For 15 films that contain germanium, mean nearest-neighbour distance and surface energy were computed with GPAW 26.7.0 at the PBEsol level and are collected below.

<table>
<tr><th>crystal</th><th>crystal structure</th><th>film</th><th>mean nearest-neighbour distance (Å)</th><th>surface energy (J/m²)</th></tr>
<tr><td>Ge3SnTe4(010)</td><td>Cm</td><td>8.4 Å</td><td>2.80</td><td>0.327</td></tr>
<tr><td>Ge3Sn2Te4Se(010)</td><td>Cm</td><td>8.5 Å</td><td>2.75</td><td>0.285</td></tr>
<tr><td>Y2Al2SiGe(010)</td><td>Amm2</td><td>4.0 Å</td><td>2.67</td><td>1.344</td></tr>
<tr><td>GeSnTeSe(11-20)</td><td>R3m</td><td>4.2 Å</td><td>2.66</td><td>0.271</td></tr>
<tr><td>TaSiGe(0001)</td><td>P3_212</td><td>6.6 Å</td><td>2.62</td><td>2.296</td></tr>
<tr><td>WGe2(110)</td><td>I4/mmm</td><td>4.7 Å</td><td>2.61</td><td>1.859</td></tr>
<tr><td>TiPtGe2(010)</td><td>Pmc2_1</td><td>6.4 Å</td><td>2.50</td><td>1.527</td></tr>
<tr><td>Pd5PtGe3(010)</td><td>Amm2</td><td>5.8 Å</td><td>2.47</td><td>1.566</td></tr>
<tr><td>NiPd2RuGe2(100)</td><td>P4/nmm</td><td>5.5 Å</td><td>2.44</td><td>1.601</td></tr>
<tr><td>FeGe(10-10)</td><td>P6/mmm</td><td>5.7 Å</td><td>2.40</td><td>1.846</td></tr>
<tr><td>CoPdGe2(001)</td><td>P2_1</td><td>4.9 Å</td><td>2.39</td><td>0.947</td></tr>
<tr><td>MgGeSe3(11-20)</td><td>R3c</td><td>6.6 Å</td><td>2.38</td><td>0.054</td></tr>
<tr><td>HfNiSiGe(010)</td><td>P2_1/m</td><td>5.5 Å</td><td>2.38</td><td>1.844</td></tr>
<tr><td>CoNiSiGe(100)</td><td>P2_1</td><td>9.0 Å</td><td>2.32</td><td>1.125</td></tr>
<tr><td>Si3Ge2C(11-20)</td><td>P3m1</td><td>5.5 Å</td><td>2.16</td><td>0.801</td></tr>
</table>

Within this table, mean nearest-neighbour distance gives little indication of surface energy.